For each of 14 crystals that contain palladium, the file records the mean nearest-neighbour distance and density as calculated with PET-MAD-S 1.6 using UPET 0.3.1.

```
crystal	mean nearest-neighbour distance (Å)	density (g/cm³)
K2PdC2 (P-3m1)	2.10	2.92
CsNaPdI2Br4 (I-4m2)	2.84	4.47
Cs2PdI6 (I4/mmm)	2.99	4.98
Sr4PdPb (Pmn2_1)	3.22	5.12
BaCaPd2Si2 (Pmm2)	2.70	5.20
Li3AgPd2H4 (Amm2)	1.84	5.58
ZnAl4Ag2Pd (Amm2)	2.64	6.44
Pd2SiGe (P2_1)	2.49	8.57
NiPdGe2 (Pmc2_1)	2.40	8.75
Cu2PdPtO4 (P2/m)	1.90	9.14
NbPd (P4/nmm)	2.71	9.98
Au5Pd3Sn8 (P-3m1)	2.78	10.74
Pd2Mo (Immm)	2.72	11.54
AuPd (CsCl type)	2.78	15.30
```

Across these entries, mean nearest-neighbour distance does not follow density in any obvious way. At 15.30 g/cm³, the density of AuPd is the highest in the table, whereas that of K2PdC2, at 2.92 g/cm³, is the lowest.